## Results for carbon vacancies: outward shift of the neighbours and maximum shift of a host atom

So far I have finished 12 carbon vacancies. The table shows their outward shift of the neighbours and maximum shift of a host atom, all calculated with PBEsol in GPAW.

```
crystal	crystal structure	defect	mean outward shift of neighbours (Å)	max. shift of a host atom (Å)
HfSiC2	P3m1	C vacancy (site 2 of 6), cell of 35 atoms	0.041	0.21
Ge7C	P3m1	C vacancy, cell of 31 atoms	-0.174	1.35
Mg3TeC	Pm-3m	C vacancy, cell of 39 atoms	0.061	0.06
InC	rock salt	C vacancy, cell of 31 atoms	0.070	0.08
TaSiC2	R3m	C vacancy (next to 3 Si and 1 Ta), cell of 27 atoms	-0.088	0.35
Ge3C	P3m1	C vacancy, cell of 35 atoms	-0.244	1.51
Ta2C	CdI2 type	C vacancy, cell of 26 atoms	0.034	0.04
SiC	R3m	C vacancy, +2% biaxial strain in the (111) plane, cell of 53 atoms	-0.009	0.19
Si5SnC6	P3m1	C vacancy (site 1 of 6), cell of 47 atoms	0.059	0.11
Ga2CS	Cm	C vacancy, +3.6% biaxial strain in the (10-10) plane, cell of 31 atoms	0.037	0.26
SnC	I-4m2	C vacancy, −1.5% biaxial strain in the (001) plane, cell of 31 atoms	-0.093	0.24
SiC5	P3m1	C vacancy (site 1 of 5), +0.75% biaxial strain in the (0001) plane, cell of 53 atoms	0.026	0.18
```

Of the crystals in the table, the C vacancy in InC has the largest outward shift of the neighbours (0.070 Å) and the C vacancy in Ge3C the smallest outward shift of the neighbours (−0.244 Å). I see a general tendency for a larger outward shift of the neighbours to go with a smaller maximum shift of a host atom. The trend fails for the C vacancy in Si5SnC6 and the C vacancy in Ta2C. The C vacancy in Si5SnC6 leads in outward shift of the neighbours, 0.059 Å to 0.034 Å, and yet its maximum shift of a host atom of 0.11 Å is larger than the 0.04 Å of the C vacancy in Ta2C. Another exception comes from the C vacancy in Ga2CS and the C vacancy in SiC. Although the C vacancy in Ga2CS has the larger outward shift of the neighbours of the two (0.037 Å versus −0.009 Å), its maximum shift of a host atom (0.26 Å) is larger than that of the C vacancy in SiC (0.19 Å).